The table lists net spin moment per atom, formation energy and density for 10 crystals of space group R-3m, calculated with PBE in the unnamed plane-wave code. The mean atomic mass is not a calculated result but follows from the formula.

```
crystal     mean atomic mass (u)  net moment per atom (μB)  formation energy (eV/atom)  density (g/cm³)
Na2MgMn3O8                 25.94                       0.6                      -1.870            3.863
Mn3Fe3O8                   32.88                       1.8                      -1.294            4.941
Li4Co3RuO8                 27.10                       0.1                      -1.391            5.217
Zn2Cu3O5                   40.14                       0.0                      -0.694            6.766
Mn3SnO                     59.90                       0.0                      -0.293            7.296
Fe4Ni3                     57.07                       1.7                       0.029            8.272
FeNi3                      57.98                       1.1                      -0.011            8.671
FeCo2Ni4                   58.35                       1.2                       0.001            8.801
Mn2Co4HgGe                 77.35                       1.1                       0.047           10.221
FeCo2Au4                  137.37                       0.9                       0.255           14.758
```

A higher formation energy mostly goes with a higher density. Compared with Li4Co3RuO8, Mn3Fe3O8 has a higher formation energy (-1.294 eV/atom, -1.391 eV/atom) and still a lower density (4.941 g/cm³, 5.217 g/cm³).